### Point defects in crystals that contain silicon: maximum gap near the Fermi level and distance to the site's neighbours

Listed below are 14 point defects in crystals that contain silicon with their maximum gap near the Fermi level and distance to the site's neighbours. The values were calculated in the unnamed plane-wave code at the r2SCAN level.

| crystal | crystal structure | defect | max. gap near the Fermi level (eV) | mean distance to neighbours (Å) |
|---|---|---|---|---|
| SiO2 | P3_221 | N-doped, cell of 27 atoms | 3.9 | 1.71 |
| Si3Ge2SnN8 | Pm | Al-doped, cell of 28 atoms | 2.7 | 1.85 |
| SiGeO4 | Cmmm | Al-doped, −1.5% biaxial strain in the (001) plane, cell of 48 atoms | 4.3 | 1.87 |
| HfSiO4 | I4_1/amd | W-doped, cell of 48 atoms | 3.2 | 1.87 |
| MgCu2SiS4 | Pmn2_1 | B-doped, cell of 32 atoms | 2.4 | 1.95 |
| Si3N4 | P6_3/m | 16.7% Pb | 2.0 | 2.07 |
| SiN2 | Pa-3 | Bi-doped, cell of 48 atoms | 2.0 | 2.19 |
| Si2GeN4 | Imma | S-doped, cell of 28 atoms | 1.5 | 2.21 |
| Si7Ge3 | Cm | P-doped, cell of 30 atoms | 0.8 | 2.35 |
| Si4GeSn | P3m1 | Al-doped, cell of 24 atoms | 0.5 | 2.45 |
| ThSiO4 | I4_1/amd | La-doped, cell of 48 atoms | 5.6 | 2.48 |
| CdCu2SiS4 | Pmn2_1 | Sb-doped, cell of 32 atoms | 0.8 | 2.52 |
| Ca3SiO | Imma | 8.33% S | 0.4 | 2.58 |
| CdCuAgSiSe4 | I-4 | Bi-doped, cell of 32 atoms | 0.3 | 2.85 |

In most cases, a larger distance to the site's neighbours went with a smaller maximum gap near the Fermi level. One counterexample was La-doped ThSiO4, whose distance to the site's neighbours of 2.48 Å was larger than that of B-doped MgCu2SiS4, at 1.95 Å. Its maximum gap near the Fermi level, 5.6 eV, was nevertheless larger than the 2.4 eV found for B-doped MgCu2SiS4. Similar distances to the site's neighbours did not mean similar maximum gaps near the Fermi level. La-doped ThSiO4 and Sb-doped CdCu2SiS4 had distances to the site's neighbours of 2.48 Å and 2.52 Å but maximum gaps near the Fermi level of 5.6 eV and 0.8 eV.